### The ionisation energy and mean nearest-neighbour distance of films with (100) faces from calculation

Table 1 lists the ionisation energy and mean nearest-neighbour distance of 8 films with (100) faces. I calculated all values with PBEsol in VASP 6.6.1.

```
crystal	crystal structure	film	ionisation energy (eV)	mean nearest-neighbour distance (Å)
RbAuS(100)	–	10 Å, Au at the surface	4.1	2.63
Zn5TeS4(100)	I-4m2	3.9 Å	5.0	2.27
CuAgS(100)	Cmcm	5.8 Å	5.5	2.25
CeFeSi(100)	P4/nmm	4.0 Å	3.3	2.18
SnO2(100)	rutile	7.2 Å	8.0	2.03
CaTiO3(100)	Pnma	8.2 Å	6.3	1.96
MgGeO3(100)	C2/m	6.2 Å	7.9	1.82
SiO2(100)	rutile	10.5 Å	8.6	1.74
```

As a rule, though not without exception, a crystal with a larger mean nearest-neighbour distance has a lower ionisation energy here. The trend breaks down for Zn5TeS4(100) relative to CeFeSi(100). Its mean nearest-neighbour distance is larger, at 2.27 Å against 2.18 Å, but its ionisation energy is higher, at 5.0 eV against 3.3 eV. At 2.63 Å, the mean nearest-neighbour distance of RbAuS(100) is the largest in the table. The smallest mean nearest-neighbour distance, 1.74 Å, belongs to SiO2(100).